### Substitution energy and distance to the site's neighbours of point defects in crystals that contain caesium

This section treats 11 point defects in crystals that contain caesium. The table gives their substitution energy and distance to the site's neighbours, each computed with PBEsol in VASP.

```
crystal    crystal structure                      defect  substitution energy (eV)  mean distance to neighbours (Å)
CsBi2            cubic Laves  Sb-doped, cell of 24 atoms                     0.100                             3.37
CsOs2O6                Fd-3m   K-doped, cell of 36 atoms                     0.360                             3.10
CsF                rock salt  Rb-doped, cell of 32 atoms                     0.043                             2.89
CsRbSb2O6              Fm-3m  Ba-doped, cell of 40 atoms                    -4.933                             2.83
CsRb3H4                Pm-3m  Na-doped, cell of 32 atoms                     0.214                             2.70
Cs2PdI6                Fm-3m  Pt-doped, cell of 36 atoms                    -0.144                             2.68
CsCdBr3             P6_3/mmc  Al-doped, cell of 30 atoms                     0.627                             2.54
CsCo2As2              I4/mmm  Cu-doped, cell of 25 atoms                     1.165                             2.37
Cs2PdCl4              P4/mmm  Ga-doped, cell of 28 atoms                    -0.703                             2.18
Cs2PbO3               Cmc2_1  Sn-doped, cell of 36 atoms                    -2.253                             2.07
Cs2PtC2                P-3m1  Au-doped, cell of 30 atoms                     1.008                             1.98
```

Among these crystals, Cu-doped CsCo2As2 has the highest substitution energy, 1.165 eV, and Ba-doped CsRbSb2O6 the lowest, -4.933 eV. The data reveal no systematic link between the distance to the site's neighbours and the substitution energy. The mean substitution energy is -2.275 eV among the 3 crystals that contain oxygen and 0.289 eV among the others.